**Point defects in crystals that contain selenium, calculated change in volume per atom and distance to the site's neighbours**

The 12 point defects in crystals that contain selenium in the table come with their change in volume per atom and distance to the site's neighbours. These are MACE-MPA-0+D3(BJ) results from MACE 0.3.16.

| crystal | crystal structure | defect | change in volume (%) | mean distance to neighbours (Å) |
|---|---|---|---|---|
| MoSeS | R3m | 8.33% Cl | 0.4 | 2.515 |
| GaSe | P-6m2 | 6.25% Ir | -4.4 | 2.453 |
| Ga2TeSe | P3m1 | 8.33% As | 0.1 | 2.461 |
| InCuSe2 | I-42d | 12.5% Fe | 0.3 | 2.409 |
| Zr2HfSe6 | P-3m1 | 25% Nb | -1.9 | 2.652 |
| MgSe | zinc blende | Bi-doped, cell of 54 atoms | 1.5 | 2.736 |
| Cd3SeS2 | P3m1 | 16.7% Cl | -0.1 | 2.758 |
| WMoSe2S2 | P-6m2 | 25% Sb | 2.6 | 2.592 |
| MoSe2 | P6_3/mmc | Rh-doped, cell of 24 atoms | 0.5 | 2.504 |
| Hf4TeSe7 | Pm | Br-doped, cell of 24 atoms | 0.8 | 2.789 |
| W3MoSe6S2 | P3m1 | 5.56% Sb | 0.1 | 2.750 |
| Ga2SeS | P3m1 | Br-doped, cell of 48 atoms | -0.2 | 2.645 |

WMoSe2S2 with 25% Sb has the largest change in volume per atom here (2.6 %). GaSe with 6.25% Ir has the smallest (-4.4 %). The table shows no clear link between distance to the site's neighbours and change in volume per atom. The mean change in volume per atom is -1.5 % for the 3 crystals that contain gallium. It is 0.5 % for all other entries. GaSe with 6.25% Ir has a distance to the site's neighbours of 2.453 Å and Ga2TeSe with 8.33% As one of 2.461 Å. Their change in volume per atom values, -4.4 % and 0.1 %, lie well apart.